Computed density, refractive index at 193 nm and extinction coefficient at 193 nm of crystals that contain tungsten

The table lists the density, refractive index at 193 nm and extinction coefficient at 193 nm of 14 crystals that contain tungsten, which we calculate with PBEsol in VASP.

```
crystal    structure  density (g/cm³)  refractive index at 193 nm  extinction coefficient at 193 nm
CaWS4         I4_1/a            4.173                        1.35                               1.6
ZrW2O8          C2/m            5.217                        2.05                               1.1
CaWSe4        I4_1/a            5.561                        1.64                               1.4
CrW3O12         I4mm            6.091                        1.00                               1.4
SrW2O6         P-31m            7.177                        1.85                               0.8
CaW2O6         P-31m            7.216                        1.86                               0.6
ZnWSe4          Pnc2            7.479                        1.93                               1.9
ZnCdW2Se8         P2            7.486                        1.91                               1.9
CdWSe4          Pnc2            7.495                        1.80                               1.8
MgW2O6         P-31m            8.098                        1.87                               0.5
W2Mo4Si3          C2            8.887                        1.20                               2.6
WSi2          P6_222            9.970                        2.37                               3.8
WO2             Pbca           10.900                        1.76                               0.9
W2Si           P-31m           12.531                        1.47                               2.6
```

We find no clear link between the density and the refractive index at 193 nm in this set. Going down the group in MgW2O6 1.87, CaW2O6 1.86, SrW2O6 1.85, the refractive index at 193 nm decreases every time. WSi2 shows the highest refractive index at 193 nm in the table (2.37), while CrW3O12 shows the lowest (1.00).